## Sheets that contain tellurium and their electron affinity and band gap

This table lists electron affinity and band gap for 6 sheets that contain tellurium, all calculated with optB86b-vdW in VASP.

<table>
<tr><th>crystal</th><th>form</th><th>electron affinity (eV)</th><th>band gap (eV)</th></tr>
<tr><td>BiSbTe3</td><td>single layer</td><td>4.49</td><td>0.807</td></tr>
<tr><td>InBiTeSe2</td><td>single layer</td><td>5.01</td><td>0.420</td></tr>
<tr><td>Sc2Te2Se</td><td>single layer</td><td>5.09</td><td>0.249</td></tr>
<tr><td>GeBi2Te4</td><td>2 layers</td><td>4.38</td><td>0.624</td></tr>
<tr><td>BiSbTeSe2</td><td>single layer</td><td>4.88</td><td>0.884</td></tr>
<tr><td>WTe2</td><td>2 layers</td><td>3.79</td><td>1.025</td></tr>
</table>

Crystals with a larger electron affinity mostly have a smaller band gap. It doesn't hold for BiSbTeSe2 compared with GeBi2Te4. Its electron affinity is larger (4.88 eV against 4.38 eV), yet its band gap, at 0.884 eV, is larger than that of GeBi2Te4, at 0.624 eV.